Listed below are 7 films that contain aluminium with their ionisation energy, minimum direct gap and electron affinity, all calculated in VASP 6.6.1 with HSEsol. Structural relaxation preceded these calculations and used HSE06.

| crystal | crystal structure | film | ionisation energy (eV) | minimum direct gap (eV) | electron affinity (eV) |
|---|---|---|---|---|---|
| Al4Sb2AsP(010) | Cm | 8.3 Å | 5.632 | 1.79 | 4.106 |
| Al4GaAsP4(010) | Cm | 3.9 Å | 6.390 | 2.98 | 3.569 |
| CaAl2O4(010) | P2_1/m | 5.7 Å | 6.432 | 5.23 | 1.204 |
| ZnAlNO(100) | Pca2_1 | 8.2 Å | 6.304 | 3.14 | 3.262 |
| NbAlO4(010) | P2_12_12 | 7.4 Å | 7.546 | 3.85 | 3.691 |
| Al2CuAgTe4(100) | I-42m | 9.1 Å | 5.593 | 1.46 | 4.209 |
| InAlN2(010) | Pna2_1 | 10.0 Å | 6.223 | 2.41 | 3.812 |

Of the crystals listed, Al2CuAgTe4(100) has the largest electron affinity, at 4.209 eV, and CaAl2O4(010) the smallest, at 1.204 eV. In most cases, a crystal with a larger electron affinity has a smaller minimum direct gap.

NbAlO4(010) runs against this: its electron affinity is larger than that of Al4GaAsP4(010) (3.691 eV against 3.569 eV), yet its minimum direct gap is larger (3.85 eV against 2.98 eV). A mean electron affinity of 2.719 eV holds for the 3 crystals that contain oxygen, and one of 3.924 eV for the others.